The table lists the minimum direct gap and ionisation energy of 10 films that contain silicon, calculated with PBE0@PBE in GPAW 26.7.0. Before the calculations, each structure was relaxed using r2SCAN.

```
crystal        crystal structure              film  minimum direct gap (eV)  ionisation energy (eV)
HfSiO4(110)             I4_1/amd             4.6 Å                     6.55                    9.48
Al2Si2O7(001)               C2/c             8.8 Å                     7.25                    8.39
SiGe(100)                   Ama2   7.8 Å, H-capped                     2.42                    5.25
Li2SiO3(110)              Cmc2_1            14.0 Å                     6.66                    7.45
HfSiC2(11-20)                R3m             6.6 Å                     2.36                    4.54
Si5Ge(100)                  Imm2   7.8 Å, H-capped                     2.55                    5.41
SiGeO4(100)                 Cmmm             6.1 Å                     6.05                    9.97
LiSi2N3(110)              Cmc2_1            13.8 Å                     6.05                    6.74
SiGe5(010)                  Imm2  12.1 Å, H-capped                     2.16                    4.97
Si2Ge3Sn(010)               Imm2   6.1 Å, H-capped                     2.43                    4.92
```

Compared pair by pair, the crystal whose ionisation energy is higher usually has the larger minimum direct gap too. SiGeO4(100) and Li2SiO3(110) run counter to this tendency. The ionisation energy of SiGeO4(100) (9.97 eV) exceeds that of Li2SiO3(110) (7.45 eV), whereas the minimum direct gap of SiGeO4(100) (6.05 eV) is smaller than that of Li2SiO3(110) (6.66 eV). SiGeO4(100) has the highest ionisation energy in the table, 9.97 eV, and HfSiC2(11-20) has the lowest ionisation energy, 4.54 eV. Averaged over the 4 crystals that contain oxygen, the ionisation energy is 8.82 eV. For the rest it is 5.30 eV.